We ran SevenNet-l3i5+D3(BJ) calculations in SevenNet for 7 crystals of space group P3m1 that contain tellurium. The table gives the resulting transverse speed of sound, Poisson's ratio, elastic constant C12 and lattice parameter a for each of them. Not all of these crystals may be possible to make, and calculations of this kind can't tell us which. Some exist only on paper.

| crystal | transverse speed of sound (km/s) | Poisson's ratio | C12 (GPa) | a (Å) |
|---|---|---|---|---|
| Zn3HgTe4 | 1.5 | 0.35 | 39 | 4.37 |
| MgZn2Cd3Te6 | 1.5 | 0.37 | 36 | 4.49 |
| BeCd3Te2Se2 | 1.5 | 0.37 | 40 | 4.28 |
| ZnCd3Te2Se2 | 1.5 | 0.38 | 41 | 4.39 |
| MgCd3Te2Se2 | 1.5 | 0.38 | 39 | 4.45 |
| Cd3HgTe2Se2 | 1.3 | 0.39 | 39 | 4.48 |
| LaAgTeO | 1.3 | 0.42 | 60 | 4.23 |

The largest lattice parameter a in the table belongs to MgZn2Cd3Te6, with 4.49 Å, and the smallest to LaAgTeO, with 4.23 Å. Crystals with a larger lattice parameter a mostly have a lower elastic constant C12. An exception: ZnCd3Te2Se2 has a lattice parameter a of 4.39 Å and Zn3HgTe4 one of 4.37 Å, so the lattice parameter a of ZnCd3Te2Se2 is larger. Even so, the elastic constant C12 of ZnCd3Te2Se2 (41 GPa) is higher than that of Zn3HgTe4 (39 GPa).